This table summarises the density of states near the Fermi level and work function of 12 films that contain aluminium. The values are not measured but were calculated with PBE in Quantum ESPRESSO.

| crystal | crystal structure | film | DOS within 0.2 eV of the Fermi level (states/eV per atom) | work function (eV) |
|---|---|---|---|---|
| AlAs(001) | rock salt | 15.9 Å | 0.5 | 4.7 |
| AlNi2Sn(001) | – | 10 Å, Sn at the surface | 0.5 | 4.1 |
| MgAl(11-20) | – | 9 Å, Mg at the surface | 0.4 | 3.5 |
| AlNi4Si3(100) | – | 10 Å, Al at the surface | 0.5 | 4.1 |
| Al3Ru5Si2(110) | – | 11 Å, Si at the surface | 0.8 | 4.8 |
| Al6Cu2Ru(10-10) | P-3m1 | 10.6 Å | 0.5 | 4.4 |
| Mn3Al3Ir2(0001) | – | 8 Å, Al at the surface | 1.0 | 4.6 |
| TiAlC2(10-10) | R-3m | 3.6 Å | 0.4 | 4.0 |
| Ta2Al3Ni3(100) | – | 8 Å, Ni at the surface | 0.9 | 4.4 |
| AlGaCoRu(110) | P4mm | 4.2 Å | 1.5 | 4.7 |
| AlNiCu(010) | Cm | 6.8 Å | 0.7 | 4.4 |
| Ti3Al10Ru2(100) | – | 11 Å, Ru at the surface | 0.7 | 4.3 |

Within this set, the largest work function belongs to Al3Ru5Si2(110) (4.8 eV), while the smallest work function is found for MgAl(11-20) (3.5 eV). A larger work function is, for the most part, accompanied by a higher density of states near the Fermi level.

AlAs(001) departs from this trend. Its work function is larger than that of Ta2Al3Ni3(100) (4.7 eV against 4.4 eV), yet its density of states near the Fermi level is lower (0.5 states/eV per atom against 0.9 states/eV per atom). Of the crystals in the table, 4 contain ruthenium. Their mean work function is 4.5 eV, while that of the remaining crystals is 4.2 eV.